### Band gap, mean nearest-neighbour distance and density, computed for crystals that contain oxygen

So what's in the table: 9 crystals that contain oxygen, with band gap, mean nearest-neighbour distance and density for each, worked out using PBEsol in SIESTA. Keep in mind that PBEsol tends to give band gaps that are smaller than the measured values. Not all of these crystals are known to be makeable. Some exist only on paper, and calculations like these don't settle the question.

| crystal | structure | band gap (eV) | mean nearest-neighbour distance (Å) | density (g/cm³) |
|---|---|---|---|---|
| Lu2SiGeO7 | Cm | 4.15 | 1.780 | 6.5 |
| LiNbO3 | R3c | 3.33 | 1.926 | 4.6 |
| YNbO4 | Cmmm | 2.19 | 2.020 | 5.2 |
| HfTiSi2O8 | Cmmm | 1.25 | 1.840 | 5.9 |
| Co2CuPtO4 | P2/m | 0.00 | 1.896 | 9.3 |
| MgRuO3 | R-3 | 0.00 | 1.993 | 5.5 |
| NiCuO2 | I4_122 | 0.00 | 1.885 | 6.3 |
| KLaRu2O6 | P4/mmm | 0.00 | 2.096 | 6.6 |
| VO2 | I4_1/amd | 0.00 | 1.903 | 4.3 |

The highest density in the table belongs to Co2CuPtO4, at 9.3 g/cm³, and the lowest to VO2, at 4.3 g/cm³. As far as this table goes, mean nearest-neighbour distance and density look unrelated. With mean nearest-neighbour distance at 1.896 Å and 1.885 Å, Co2CuPtO4 and NiCuO2 are practically twins there, but not in density, where they have 9.3 g/cm³ and 6.3 g/cm³.